**Crystals of three elements and their volume per atom, shear modulus and Debye temperature**

What follows is a table of 7 crystals of three elements with their volume per atom, shear modulus and Debye temperature. None of the values is measured. All were calculated at the PET-OMat-S level using UPET.

| crystal | volume per atom (Å³) | shear modulus (GPa) | elastic Debye temperature (K) |
|---|---|---|---|
| TaCrN2 (Pmm2) | 9.6 | 183.7 | 626.04 |
| Zr5C2N3 (C2/m) | 12.5 | 152.5 | 666.28 |
| TaCo2Rh (P4/mmm) | 13.0 | 134.3 | 455.96 |
| TiWSi4 (F222) | 13.9 | 125.4 | 585.69 |
| CaCdO2 (P-3m1) | 16.4 | 29.3 | 330.23 |
| SrRhAs (P6_3/mmc) | 23.8 | 25.6 | 236.36 |
| In2CdSe4 (spinel) | 27.7 | 14.2 | 176.43 |

The order by shear modulus is the order by volume per atom turned around, for every crystal in the table. The shear modulus spans from 14.2 GPa for In2CdSe4 up to 183.7 GPa for TaCrN2.